This table holds 17 crystals of four elements. Each row gives the bulk modulus and density, calculated with MACE-MPA-0 in MACE.

```
crystal	bulk modulus (GPa)	density (g/cm³)
KTiPI (R3m)	36.3	3.69
Li8WSnO8 (P-1)	65.8	3.86
AlGaSbP (Pmm2)	65.7	4.17
Li2BiSbS4 (P4/mmm)	61.1	4.67
Ga3SbAsP (P3m1)	58.8	4.91
Mg2Zn5CdO8 (P1)	115.8	4.98
SrGaGeH (P3m1)	45.5	5.00
HfV2Si3C6 (P31m)	189.6	5.21
In3B2Sb4P (R3m)	46.8	5.51
LaLu2YB16 (Pm)	187.8	6.10
NaLaRu2O6 (Imm2)	165.6	6.34
CoNi3Si2Ge2 (Pm)	155.2	7.12
Mn3Fe3SbP2 (P-6)	125.8	7.64
Zr4HfTiN6 (Pm)	256.4	7.97
Ti3VCo8Sn4 (Pm-3m)	170.1	8.59
ScTaNO (P-6m2)	263.7	9.83
Fe3NiCuPt (Pm)	169.1	10.61
```

- The bulk modulus of ScTaNO is 263.7 GPa. This is the highest value here. The lowest value belongs to KTiPI, at 36.3 GPa.
- The table shows a trend. The bulk modulus is usually higher in crystals whose density is higher.
- An exception is SrGaGeH against Li8WSnO8: SrGaGeH has the higher density of the two (5.00 g/cm³ against 3.86 g/cm³), yet its bulk modulus of 45.5 GPa is lower than that of Li8WSnO8 (65.8 GPa).
- The mean bulk modulus is 66.7 GPa for the 5 crystals that contain phosphorus and 153.8 GPa for all others.